## Calculated substitution energy and density of states near the Fermi level for point defects in crystals that contain tungsten

Below are substitution energy and density of states near the Fermi level of 16 point defects in crystals that contain tungsten. All values were calculated with PBE in SIESTA 5.4.2.

| crystal | crystal structure | defect | substitution energy (eV) | DOS within 0.4 eV of the Fermi level (states/eV per atom) |
|---|---|---|---|---|
| ReWO6 | P4/mmm | Nb-doped, cell of 32 atoms | -0.747 | 0.1 |
| W2MoSi6 | Immm | As-doped, cell of 27 atoms | 1.374 | 0.2 |
| Ti3WC4 | R-3m | Mg-doped, cell of 32 atoms | 3.933 | 0.3 |
| Ta2WMoN4 | P-6m2 | Nb-doped, cell of 32 atoms | -2.043 | 0.3 |
| WMo3N4 | P-3m1 | B-doped, cell of 32 atoms | 0.275 | 0.4 |
| W2C | P-31m | B-doped, cell of 27 atoms | -0.114 | 0.5 |
| IrWO4 | Cmmm | Sc-doped, cell of 24 atoms | -4.500 | 0.4 |
| Ta3WN4 | P-6m2 | Bi-doped, cell of 32 atoms | 4.400 | 0.1 |
| W2B | I4/mcm | Mo-doped, −2% biaxial strain in the (001) plane, cell of 24 atoms | -0.147 | 0.5 |
| Ti3WO8 | Cmmm | Hf-doped, cell of 24 atoms | -0.875 | 0.5 |
| WSi2 | I4/mmm | Ta-doped, cell of 27 atoms | -0.273 | 0.2 |
| TiW7 | P2/m | V-doped, cell of 32 atoms | 0.056 | 0.5 |
| WC | WC type | O-doped, +0.5% biaxial strain in the (0001) plane, cell of 36 atoms | -1.496 | 0.1 |
| AlWMo2N4 | Cm | C-doped, cell of 24 atoms | 1.518 | 0.4 |
| TaNbW2S8 | – | Cl-doped, sheet, cell of 36 atoms | -0.437 | 0.4 |
| Al10WMo | P312 | Zn-doped, cell of 36 atoms | 0.306 | 0.2 |

Substitution energy is highest for Bi-doped Ta3WN4 (4.400 eV) and lowest for Sc-doped IrWO4 (-4.500 eV). Substitution energy and density of states near the Fermi level are not clearly related here. The 3 crystals that contain oxygen have a mean substitution energy of -2.041 eV, the rest 0.566 eV. The defect energies are for neutral defects, with atoms exchanged with the pure elements.